## Table of band gap, volume per atom and density for crystals that contain lead

The table below lists the band gap, volume per atom and density of 9 crystals that contain lead, as calculated with HISS in the unnamed plane-wave code.

<table>
<tr><th>crystal</th><th>structure</th><th>band gap (eV)</th><th>volume per atom (Å³)</th><th>density (g/cm³)</th></tr>
<tr><td>Sn2Pb3S5</td><td>R-3m</td><td>0.43</td><td>25.585</td><td>6.62</td></tr>
<tr><td>Sn2Pb3Se5</td><td>R-3m</td><td>0.36</td><td>28.313</td><td>7.35</td></tr>
<tr><td>La2SnPbO2</td><td>P4mm</td><td>0.00</td><td>23.676</td><td>7.43</td></tr>
<tr><td>PbS</td><td>rock salt</td><td>0.99</td><td>26.320</td><td>7.55</td></tr>
<tr><td>Pb6Te3SeS2</td><td>Pmmm</td><td>0.67</td><td>30.813</td><td>7.94</td></tr>
<tr><td>Pb6Te3Se2S</td><td>Pmm2</td><td>0.90</td><td>31.467</td><td>7.99</td></tr>
<tr><td>Pb2TeSe</td><td>Pmmm</td><td>0.81</td><td>31.701</td><td>8.13</td></tr>
<tr><td>V6SnPb</td><td>Pm-3</td><td>0.00</td><td>14.856</td><td>8.82</td></tr>
<tr><td>CoSnPb</td><td>Ima2</td><td>0.00</td><td>18.609</td><td>11.45</td></tr>
</table>

Averaged over the 5 crystals that contain tin, the band gap was 0.16 eV, and over the remaining ones 0.84 eV. A larger volume per atom was usually found in the crystals whose band gap was larger. This tendency did not hold for PbS and Pb6Te3SeS2. Although PbS had the larger band gap (0.99 eV against 0.67 eV), its volume per atom of 26.320 Å³ was smaller than the 30.813 Å³ of Pb6Te3SeS2.